### Computed maximum zone-centre phonon frequency without LO shift, basal-plane product of resistivity and mean free path and elastic constant C11 for crystals of four elements

Calculations with PBEsol, carried out in the unnamed code, provide the maximum zone-centre phonon frequency without LO shift, basal-plane product of resistivity and mean free path and elastic constant C11 of the 11 crystals of four elements listed in the table below.

| crystal | max. phonon at Γ, no LO shift (cm⁻¹) | basal-plane product of resistivity and mean free path (×10⁻¹⁶ Ω m²) | C11 (GPa) |
|---|---|---|---|
| BaAl2AuGe (I4mm) | 281 | 18.050 | 110.6 |
| InAu2PdSb (P3m1) | 152 | 11.514 | 113.0 |
| ZrHfAsC (P3m1) | 531 | 10.950 | 251.0 |
| Al3NiCuIr (P4mm) | 405 | 14.271 | 265.5 |
| TiWSi2Ge2 (P4mm) | 335 | 12.834 | 274.4 |
| NbWSi3Ge (P4mm) | 407 | 17.217 | 327.1 |
| TaWSiC (P3m1) | 650 | 11.962 | 359.9 |
| CuAgRhIr (P3m1) | 243 | 6.764 | 387.4 |
| TaMoCO (P3m1) | 675 | 8.075 | 442.3 |
| ZrHf2CN2 (P3m1) | 604 | 8.665 | 497.5 |
| Hf2TaC2N (P3m1) | 635 | 10.600 | 529.4 |

Among these crystals, the elastic constant C11 is highest for Hf2TaC2N (529.4 GPa) and lowest for BaAl2AuGe (110.6 GPa). The elastic constant C11 and the basal-plane product of resistivity and mean free path tend to move in opposite directions: crystals with a higher elastic constant C11 mostly show a smaller basal-plane product of resistivity and mean free path. The tendency does not hold for NbWSi3Ge and InAu2PdSb. The elastic constant C11 is 327.1 GPa for NbWSi3Ge and 113.0 GPa for InAu2PdSb, but the basal-plane product of resistivity and mean free path of NbWSi3Ge, 17.217 ×10⁻¹⁶ Ω m², is larger than the 11.514 ×10⁻¹⁶ Ω m² of InAu2PdSb. Another case of this kind concerns Hf2TaC2N and CuAgRhIr. Of the two, Hf2TaC2N has the higher elastic constant C11, 529.4 GPa as opposed to 387.4 GPa, whereas its basal-plane product of resistivity and mean free path is larger: 10.600 ×10⁻¹⁶ Ω m² against 6.764 ×10⁻¹⁶ Ω m² for CuAgRhIr.